### Mean nearest-neighbour distance, band gap and density across crystals of space group R3

For 7 crystals of space group R3, the mean nearest-neighbour distance, band gap and density were computed at the LAK level with VASP. The table gives the results.

```
crystal    mean nearest-neighbour distance (Å)  band gap (eV)  density (g/cm³)
Mg2TiGeO6                               1.9176            3.8            4.344
YSc2AlO6                                2.0017            5.1            4.362
Al2GaInO6                               1.9298            4.1            5.573
Mg2HfTiO6                               1.9773            4.3            5.628
Y2GaInO6                                2.0975            3.5            5.787
Co8Si3Ge5                               2.3395            0.0            8.101
TaWMoN3                                 2.2044            0.0           13.114
```

As the mean nearest-neighbour distance grows, the density tends to grow with it, though not in every case. Compare YSc2AlO6 and Al2GaInO6: the mean nearest-neighbour distance is 2.0017 Å for YSc2AlO6 and 1.9298 Å for Al2GaInO6, while the density is 4.362 g/cm³ and 5.573 g/cm³. Against the tendency, the density of YSc2AlO6 is lower.